Here the longitudinal speed of sound, shear modulus and elastic constant C33 of 15 crystals that contain sulfur are shown. Each value was calculated in MACE 0.3.16, with MACE-MPA-0 as the method.

\begin{tabular}{lrrr}
\hline
crystal & longitudinal speed of sound (km/s) & shear modulus (GPa) & C33 (GPa) \\
\hline
Cd6TeSe2S3 (P3m1) & 3.5 & 13.43 & 72.7 \\
Ca2CdHgS4 (P3m1) & 3.7 & 7.32 & 57.6 \\
ZnHgS2 (R3m) & 3.8 & 21.59 & 112.4 \\
CsErS4 (P4/nbm) & 3.9 & 20.34 & 78.5 \\
Sn3SeS2 (P-3m1) & 3.9 & 20.09 & 69.4 \\
MgHgS2 (R3m) & 4.0 & 16.76 & 83.6 \\
MgCd2SeS2 (P3m1) & 4.1 & 15.04 & 78.8 \\
MnSnS3 (R3) & 4.3 & 21.70 & 61.7 \\
Cd4SnS5 (R-3m) & 4.3 & 26.77 & 104.2 \\
Sn2SO3 (R-3m) & 4.6 & 33.89 & 136.6 \\
Zn7Se3S4 (R3m) & 4.8 & 29.03 & 122.7 \\
Sr2TiOsS6 (I4/m) & 4.9 & 27.28 & 102.0 \\
Ga2SiS (I-42d) & 5.1 & 27.23 & 79.2 \\
Sr2TiMoS6 (I4/m) & 5.2 & 27.10 & 89.9 \\
Ga3CuP2S2 (P-4m2) & 5.3 & 33.06 & 93.4 \\
\hline
\end{tabular}

When the crystals are compared in pairs, the one with the higher shear modulus usually also has the higher longitudinal speed of sound. An exception to this tendency is formed by ZnHgS2 and MgCd2SeS2. The shear modulus of ZnHgS2 is higher (21.59 GPa against 15.04 GPa), yet its longitudinal speed of sound (3.8 km/s) is lower than that of MgCd2SeS2 (4.1 km/s). A further exception is found for Sn2SO3 and Sr2TiMoS6. The higher shear modulus is held by Sn2SO3 (33.89 GPa against 27.10 GPa), yet its longitudinal speed of sound is lower: 4.6 km/s compared with 5.2 km/s for Sr2TiMoS6. A mean shear modulus of 15.64 GPa is found for the 4 crystals that contain cadmium, and one of 25.28 GPa for all the others.